**Crystals that contain cobalt and their maximum atomic spin moment and band gap on the k-point mesh**

For 6 crystals that contain cobalt, the table gives maximum atomic spin moment and band gap on the k-point mesh. The values come from r2SCAN calculations run in VASP. The calculations start from structures already relaxed with PBE+U. A gap below 0.1 eV counts as zero. Mean atomic masses come straight from the formulas, not from the calculations.

```
crystal     structure  max. spin moment of an atom (μB)  gap on the k-point mesh (eV)  mean atomic mass (u)
Sr4NbCoO8        Cmmm                               0.0                          1.44                  45.0
Ba3CaCo2O6         Cm                               2.5                          1.00                  55.5
K2Co3PdO6        C2/m                               2.6                          0.81                  38.1
CoSnO3            R-3                               2.7                          0.76                  45.1
VTl2CoF7         Imma                               2.8                          0.97                  59.2
CrFe2CoO6        C2/m                               4.0                          0.22                  31.9
```

Of all entries, CrFe2CoO6 has the largest maximum atomic spin moment (4.0 μB) and Sr4NbCoO8 the smallest (0.0 μB). Crystals with a larger maximum atomic spin moment mostly have a smaller band gap on the k-point mesh. VTl2CoF7 and K2Co3PdO6 go against this: VTl2CoF7 has the larger maximum atomic spin moment of the two (2.8 μB against 2.6 μB), yet its band gap on the k-point mesh is larger, 0.97 eV against 0.81 eV.